**Crystals of two elements and their calculated net spin moment per atom and degree of spin polarisation near the Fermi level**

The table below gives net spin moment per atom and degree of spin polarisation near the Fermi level for 14 crystals of two elements. All values were obtained from LDA calculations carried out in VASP 6.6.1.

| crystal | structure | net moment per atom (μB) | degree of spin polarisation (%) |
|---|---|---|---|
| Ti3Al | Fm-3m | 0.206 | 4.0 |
| Ce3In | Cu3Au type | 0.229 | 17.6 |
| Ni3Pt | Cu3Au type | 0.462 | 46.9 |
| TmMg | CsCl type | 0.570 | 85.1 |
| Co3Cu2 | Immm | 0.865 | 65.4 |
| Co3Pd4 | C2/m | 0.957 | 69.6 |
| Fe3Ge | P6_3/mmc | 0.970 | 24.9 |
| CoRh | Cmmm | 0.984 | 46.0 |
| CoPt | R-3m | 1.022 | 58.5 |
| ErAs | rock salt | 1.347 | 93.0 |
| FeNi | CsCl type | 1.619 | 80.6 |
| Fe4Ni | Fmmm | 1.688 | 11.3 |
| Fe3Pt | R-3m | 2.052 | 33.5 |
| GdRu2 | cubic Laves | 2.256 | 20.8 |

The largest net spin moment per atom in the table belongs to GdRu2 (2.256 μB), and the smallest to Ti3Al (0.206 μB). The data give no clear sign that the degree of spin polarisation near the Fermi level depends on the net spin moment per atom. Although the net spin moment per atom of Co3Pd4 (0.957 μB) is close to that of Fe3Ge (0.970 μB), their degrees of spin polarisation near the Fermi level differ clearly, at 69.6 % and 24.9 %. Taking only the 4 crystals that contain iron, the mean net spin moment per atom comes to 1.582 μB. Over all other entries it is 0.890 μB.